**Elastic constant C33, minimum optical phonon frequency and elastic constant C11 of crystals of space group P3m1 that contain carbon**

Take 10 crystals of space group P3m1 that contain carbon. Their elastic constant C33, minimum optical phonon frequency and elastic constant C11, as listed below, were obtained from PET-MAD-S 1.6 calculations in UPET.

```
crystal     C33 (GPa)  min. optical phonon at Γ (cm⁻¹)  C11 (GPa)
V2WCN2          778.9                           167.87        592
Nb2V2CN3        711.9                           114.31        521
Ta2WCN2         693.8                           117.14        526
Nb2WCN2         684.8                           140.66        511
TiMoCN          529.1                           183.15        491
ZrSi4C5         456.3                            58.04        394
Nb2Mo2As3C      383.8                            97.43        297
Si5Ge3PbC3      177.8                            12.02        137
PbC5            159.5                            63.93        527
K2Sn2CS          62.0                            33.33         80
```

Put the minimum optical phonon frequency next to the elastic constant C33. Where the minimum optical phonon frequency is higher, the elastic constant C33 is mostly higher as well. TiMoCN and Nb2V2CN3 break the pattern. The minimum optical phonon frequency of TiMoCN is higher: 183.15 cm⁻¹ against 114.31 cm⁻¹. But its elastic constant C33 is lower: 529.1 GPa against 711.9 GPa. V2WCN2 has the highest elastic constant C33 here, 778.9 GPa. K2Sn2CS has the lowest, 62.0 GPa. Take the 5 crystals that contain nitrogen as one group. Their elastic constant C33 averages 679.7 GPa. Everything else averages 247.9 GPa.